# Band gap and effective hole mass in a set of crystals of space group I-4m2

For 6 crystals of space group I-4m2, the table lists the band gap and effective hole mass as computed with mBJ. I ran all calculations in VASP. For the crystal structures, I relied on a prior relaxation performed with HSE06.

\begin{tabular}{lrr}
\hline
crystal & band gap (eV) & hole mass (mₑ) \\
\hline
Be2Cd3Se4S & 2.2 & 0.509 \\
LuScNb2O8 & 4.5 & 1.843 \\
LuScTa2O8 & 5.0 & 2.012 \\
Zr2SiGeO8 & 5.7 & 3.422 \\
ZrHfSiGeO8 & 5.9 & 3.342 \\
Hf2SiGeO8 & 7.2 & 3.362 \\
\hline
\end{tabular}

I find the largest band gap for Hf2SiGeO8 and the smallest for Be2Cd3Se4S, at 7.2 eV and 2.2 eV respectively. Crystals with a larger band gap tend to have a larger effective hole mass as well. An exception: ZrHfSiGeO8 has a larger band gap than Zr2SiGeO8 (5.9 eV against 5.7 eV), yet its effective hole mass of 3.342 mₑ is smaller than the 3.422 mₑ of Zr2SiGeO8. The mean band gap is 6.3 eV for the 3 crystals that contain germanium and 3.9 eV for those that do not.